# Density of states near the Fermi level and work function for a set of films with (110) faces

Here are the density of states near the Fermi level and work function I calculated for 8 films with (110) faces, using LDA as implemented in GPAW. Before these calculations, the structures were relaxed with PBE.

```
crystal          crystal structure    film  DOS within 0.2 eV of the Fermi level (states/eV per atom)  work function (eV)
HfN(110)                 rock salt   9.6 Å                                                       0.40                3.82
TiC(110)                 rock salt   9.2 Å                                                       0.39                4.11
LiAg2Ge(110)               Heusler   4.5 Å                                                       0.34                4.16
ZrTiSi4(110)                  F222   8.6 Å                                                       0.65                4.20
HfTiSi2Ge2(110)               F222  10.9 Å                                                       0.51                4.22
Al3Rh(110)                  P4/mmm   8.1 Å                                                       0.57                4.72
CuSnP2(110)                  I-42d   5.9 Å                                                       0.47                5.14
Ir(110)                        fcc   8.2 Å                                                       1.26                5.32
```

- The work function follows the density of states near the Fermi level fairly well, in the sense that crystals whose density of states near the Fermi level is higher mostly have a larger work function too.
- Not every pair fits, though. ZrTiSi4(110) has a density of states near the Fermi level of 0.65 states/eV per atom and CuSnP2(110) one of 0.47 states/eV per atom, so ZrTiSi4(110) is the one with the higher density of states near the Fermi level, and still its work function of 4.20 eV is smaller than the 5.14 eV of CuSnP2(110).
- The work function ranges from 3.82 eV for HfN(110) up to 5.32 eV for Ir(110).
- Among the crystals that contain titanium, of which there are 3, the mean work function comes to 4.18 eV. The other crystals have a mean of 4.63 eV.